Calculated here with HSE06 in VASP: electron affinity, ionisation energy and band gap of 13 sheets that contain nitrogen, one row per crystal. No relaxation was part of these runs. The structures had already been relaxed with PBEsol.

```
crystal       electron affinity (eV)  ionisation energy (eV)  band gap (eV)
ZrSnN2Cl2                        5.3                     7.8            2.5
ZrHfSn2N4Cl4                     5.2                     7.8            2.6
Sn2BrN                           4.6                     5.4            0.8
Pb2BrN                           4.6                     6.1            1.5
Ge2BrN                           4.0                     5.3            1.3
Al4P3N                           3.6                     5.7            2.1
Al2PN                            3.3                     5.1            1.8
Al4PN3                           2.8                     5.4            2.6
GaN                              2.5                     6.1            3.6
AlN                              2.1                     6.1            4.0
Al3BN4                           2.1                     6.1            4.1
AlBN2                            1.7                     6.2            4.5
AlB3N4                           1.3                     6.4            5.1
```

Crystals with a larger band gap tend to have a smaller electron affinity, though not in every case. Not every pair follows the tendency. The band gap of ZrSnN2Cl2 is larger than that of Ge2BrN (2.5 eV versus 1.3 eV), while its electron affinity of 5.3 eV is larger than the 4.0 eV of Ge2BrN. Mean band gap: 4.6 eV for the 3 crystals that contain boron, 2.3 eV for all others. Of all entries, AlB3N4 comes out with the largest band gap (5.1 eV) and Sn2BrN with the smallest band gap (0.8 eV).